## Calculation results for point defects in crystals that contain tellurium, distance to the site's neighbours and change in volume per atom

The table covers 17 point defects in crystals that contain tellurium. Its columns give the distance to the site's neighbours and change in volume per atom. Every value comes from a calculation with LDA in VASP.

| crystal | crystal structure | defect | mean distance to neighbours (Å) | change in volume (%) |
|---|---|---|---|---|
| Li5ScTeN2 | P4/mmm | Ge-doped, cell of 36 atoms | 1.8707 | 0.46 |
| Zn5TeSe4 | R3m | 20% Al | 2.4464 | 2.75 |
| ZnCd3Te2Se2 | Cmm2 | 25% As | 2.5158 | -0.61 |
| Cd4Te2SeS | Pmm2 | 25% Ag | 2.6142 | -3.85 |
| HgPbTeS | R3m | Zn-doped, cell of 32 atoms | 2.6213 | -1.37 |
| Cd6TeSe5 | R3 | Hg-doped, cell of 24 atoms | 2.6739 | 0.20 |
| Cd2TeSe | P-4m2 | 12.5% Sb | 2.7022 | -0.21 |
| Cd5Te4S | R3m | 8.33% Sb | 2.7035 | -0.37 |
| Al2CdTe4 | I-4 | Ag-doped, cell of 35 atoms | 2.7100 | -1.18 |
| Cd8Te5Se3 | Pm | 12.5% In | 2.7393 | 1.99 |
| Pb2Bi2Te5 | P-3m1 | 25% Ga | 2.7760 | -3.29 |
| GaInTeSe | R3m | 25% I, −1.5% biaxial strain in the (0001) plane | 2.8141 | -0.03 |
| HgZnTe2 | R3m | In-doped, cell of 28 atoms | 2.8339 | 2.44 |
| Mg5Te3Se2 | R-3m | In-doped, cell of 30 atoms | 2.9248 | 1.36 |
| Sn2TeSe | R-3m | In-doped, cell of 28 atoms | 3.0259 | -0.47 |
| Hg3Te2Se | P3m1 | I-doped, cell of 24 atoms | 3.0573 | 3.30 |
| PbTe | rock salt | 25% Sb | 3.1751 | -2.13 |

Knowing the change in volume per atom of a crystal in this table says little about its distance to the site's neighbours.